The following table holds lattice parameter a, density and minimum direct gap of 11 crystals of space group P3m1 that contain antimony, as computed with PBEsol in SIESTA. The mean atomic mass is not a calculated result. It follows directly from the formula.

| crystal | a (Å) | density (g/cm³) | mean atomic mass (u) | minimum direct gap (eV) |
|---|---|---|---|---|
| AgSbSe2 | 4.7306 | 5.42 | 97 | 0.4 |
| Al2GaSb3 | 4.3626 | 4.61 | 81 | 0.6 |
| AlGa2Sb3 | 4.3603 | 5.02 | 89 | 0.2 |
| Al5InSb4As2 | 4.3153 | 4.32 | 74 | 0.3 |
| Al3Sb2As | 4.2530 | 4.03 | 67 | 0.3 |
| Al2SbAs | 4.1894 | 3.97 | 63 | 0.4 |
| Al2SbP | 4.1152 | 3.44 | 52 | 0.3 |
| Al3SbAsP | 4.0955 | 3.50 | 51 | 0.7 |
| Al3SbP2 | 4.0435 | 3.12 | 44 | 0.7 |
| AgSbSO | 4.0069 | 5.68 | 69 | 1.4 |
| AlBSbAs | 3.8422 | 4.69 | 59 | 1.0 |

The lattice parameter a is largest for AgSbSe2 (4.7306 Å) and smallest for AlBSbAs (3.8422 Å). We see a general tendency for a larger lattice parameter a to go with a higher mean atomic mass.

Not every pair follows the pattern. For Al2SbP and AgSbSO, the lattice parameters a are 4.1152 Å and 4.0069 Å, so Al2SbP has the larger lattice parameter a, yet the mean atomic masses are 52 u and 69 u, and the mean atomic mass of Al2SbP is the lower one. One more counterexample comes from Al3SbAsP and AlBSbAs. For lattice parameter a, we get 4.0955 Å for Al3SbAsP and 3.8422 Å for AlBSbAs. For mean atomic mass, we get 51 u for Al3SbAsP and 59 u for AlBSbAs. So Al3SbAsP has the larger lattice parameter a but the lower mean atomic mass.

These results do not settle whether all the crystals can be made. A few of them exist only on paper.